### Table of density, mean nearest-neighbour distance and formation energy for crystals that contain hafnium

This entry collects density, mean nearest-neighbour distance and formation energy for 13 crystals that contain hafnium. The values come from PBE+D3(BJ) calculations carried out in VASP. Unlike the other columns, the mean atomic mass is fixed by the formula and was not calculated.

| crystal | structure | mean atomic mass (u) | density (g/cm³) | mean nearest-neighbour distance (Å) | formation energy (eV/atom) |
|---|---|---|---|---|---|
| HfTeSe | P2/m | 128.35 | 8.00 | 2.7348 | -1.063 |
| ZrHfNbTe6 | Cm | 125.36 | 7.70 | 2.8332 | -0.691 |
| Hf2VTe3Se3 | P3m1 | 114.18 | 7.64 | 2.6741 | -0.845 |
| Hf2TeSe2S | Pm | 112.43 | 7.43 | 2.6313 | -1.283 |
| ZrHf4Se10 | P-3m1 | 106.33 | 7.28 | 2.6705 | -1.336 |
| HfSeS | R3m | 96.51 | 7.03 | 2.5975 | -1.323 |
| HfWSi2O8 | C2/m | 45.54 | 6.19 | 1.7754 | -2.559 |
| ZrHf3SeS7 | Cm | 77.51 | 5.87 | 2.5474 | -1.644 |
| HfSnP2Br2 | Pm | 86.49 | 5.85 | 2.6059 | -0.619 |
| ZrHf3S8 | P2/m | 73.60 | 5.66 | 2.5363 | -1.688 |
| HfTiBrN2Cl | Pm | 61.62 | 5.46 | 2.2114 | -1.720 |
| HfTiSeS3 | P3m1 | 66.92 | 5.32 | 2.4951 | -1.463 |
| HfNbSn2S8 | Cm | 63.77 | 4.88 | 2.5100 | -0.901 |

Of the crystals listed, ZrHfNbTe6 has the largest mean nearest-neighbour distance (2.8332 Å) and HfWSi2O8 the smallest (1.7754 Å). Crystals with a larger mean nearest-neighbour distance generally have a higher mean atomic mass as well, though not without exception. The tendency does not hold for ZrHfNbTe6 and HfTeSe. Although ZrHfNbTe6 has a larger mean nearest-neighbour distance (2.8332 Å, against 2.7348 Å for HfTeSe), its mean atomic mass of 125.36 u is lower than the 128.35 u of HfTeSe.